### Data on sheets that contain indium: band gap and mean nearest-neighbour distance

Listed here are 6 sheets that contain indium with their band gap and mean nearest-neighbour distance, all calculated with optB88-vdW using CP2K.

```
crystal             form  band gap (eV)  mean nearest-neighbour distance (Å)
InSe        single layer          1.420                                2.691
InTe        single layer          1.379                                2.862
InSbTe2Se   single layer          0.564                                2.980
In2Sb2Te5S  single layer          0.517                                2.866
GaIn3Se4        2 layers          0.823                                2.620
InS         single layer          1.639                                2.560
```

Where the mean nearest-neighbour distance is larger, the band gap is generally smaller. The tendency does not hold for InSe and GaIn3Se4. Here the crystal with the larger mean nearest-neighbour distance, InSe (2.691 Å against 2.620 Å), has the larger band gap (1.420 eV against 0.823 eV).

The largest band gap in the table belongs to InS, at 1.639 eV, and the smallest to In2Sb2Te5S, at 0.517 eV. InTe and In2Sb2Te5S have nearly the same mean nearest-neighbour distance (2.862 Å and 2.866 Å) but clearly different band gaps (1.379 eV and 0.517 eV). The 3 crystals that contain tellurium have a mean band gap of 0.820 eV, against 1.294 eV for the rest.